The elastic constant C44, longitudinal speed of sound and volume per atom of 15 crystals that contain zinc were obtained from rigid-ion Morse calculations performed with LAMMPS and are collected in the table. The mean atomic mass was determined from the formula of each crystal, not from the calculations.

```
crystal              C44 (GPa)  mean atomic mass (u)  longitudinal speed of sound (km/s)  volume per atom (Å³)
MgZnAl4O8 (F-43m)          124                 23.26                               8.946                  9.36
CaTi2ZnO6 (P4/mmm)         111                 29.72                               8.352                 11.28
MgSc4ZnO8 (F-43m)           84                 28.39                               8.109                 11.93
ZnCr4CoO8 (F-43m)           95                 32.88                               7.467                 10.48
TiZn4SiO8 (F-43m)          109                 33.25                               7.218                  9.98
Mg3ZnSi2Sn2O12 (R3)         46                 31.19                               7.081                 10.28
Zn2Ni3O5 (R-3m)            112                 38.68                               7.011                  9.14
Mg2Zn2Ge3SnO12 (R3)         53                 35.40                               7.006                 10.20
ZnO (rock salt)            124                 40.69                               6.784                  9.05
MgZn4O5 (I-4m2)             66                 36.58                               6.113                 11.75
CaZnSn2O6 (R3)              49                 43.89                               5.980                 12.27
ZnO (P6_3mc)                36                 40.69                               5.922                 11.65
CaZn5O6 (P31m)              37                 38.58                               5.833                 12.52
CaZn3O4 (P-43m)             28                 37.53                               5.630                 13.12
SrZnO2 (P4/mmm)             44                 46.25                               5.443                 13.93
```

The longitudinal speed of sound ranges from 5.443 km/s for SrZnO2 to 8.946 km/s for MgZnAl4O8. The mean atomic mass and the longitudinal speed of sound are found to change in opposite directions in most cases. ZnO (rock salt) goes against this: its mean atomic mass is higher than that of CaZn3O4 (40.69 u against 37.53 u), yet its longitudinal speed of sound is higher (6.784 km/s against 5.630 km/s). A further exception is observed for Zn2Ni3O5 and MgZn4O5: the mean atomic mass of Zn2Ni3O5 is higher (38.68 u against 36.58 u), but its longitudinal speed of sound is higher than that of MgZn4O5 (7.011 km/s against 6.113 km/s).